The table below lists the calculated distance to the site's neighbours, density of states near the Fermi level and change in volume per atom of 13 point defects in crystals that contain zirconium, obtained with rev-vdW-DF2 in CP2K.

```
crystal     crystal structure                                         defect  mean distance to neighbours (Å)  DOS within 0.4 eV of the Fermi level (states/eV per atom)  change in volume (%)
ZrTi3NbN5                I4mm                                          20% S                             2.58                                                      0.420                  13.7
ZrAlMoN3                 I4mm                                        16.7% S                             2.33                                                      0.372                   8.4
ZrSi2                    Cmcm                      Y-doped, cell of 30 atoms                             2.88                                                      0.219                   1.5
ZrHfBr3Cl3               P31m                                       11.1% Se                             2.56                                                      0.162                   1.0
ZrTiPt2Te8               P2/m                                       12.5% Bi                             2.82                                                      0.503                   0.8
ZrHfTa2Si4               Pmm2  25% Nb, +2% biaxial strain in the (001) plane                             2.88                                                      0.492                   0.0
Zr2AlAsTe2              P-4m2                                         25% Ge                             2.82                                                      0.278                  -0.1
ZrHfTa2Se8               P2/m                                       6.25% As                             2.63                                                      0.372                  -0.3
ZrTaSe4                  C2/c                                       16.7% Al                             2.59                                                      0.373                  -0.3
ZrMoTe4                 P-6m2                                       6.25% Br                             2.69                                                      0.503                  -0.7
ZrTiAl2Sb2               F222                                       8.33% As                             3.15                                                      0.470                  -1.2
ZrHfV4                  F-43m                      W-doped, cell of 24 atoms                             2.99                                                      1.681                  -1.6
ZrCo2Si2               I4/mmm                      W-doped, cell of 25 atoms                             2.93                                                      0.578                  -1.8
```

At one end of the range sits ZrTiAl2Sb2 with 8.33% As, with a distance to the site's neighbours of 3.15 Å. At the other end is ZrAlMoN3 with 16.7% S, with 2.33 Å. In this set the change in volume per atom and the distance to the site's neighbours pull in opposite directions: where the change in volume per atom is larger, the distance to the site's neighbours is mostly smaller. Not every crystal follows this pattern. Compare Y-doped ZrSi2 and ZrTaSe4 with 16.7% Al, whose change in volume per atom values are 1.5 % and -0.3 %, respectively. Although the change in volume per atom of Y-doped ZrSi2 is larger, its distance to the site's neighbours (2.88 Å) is larger than that of ZrTaSe4 with 16.7% Al (2.59 Å).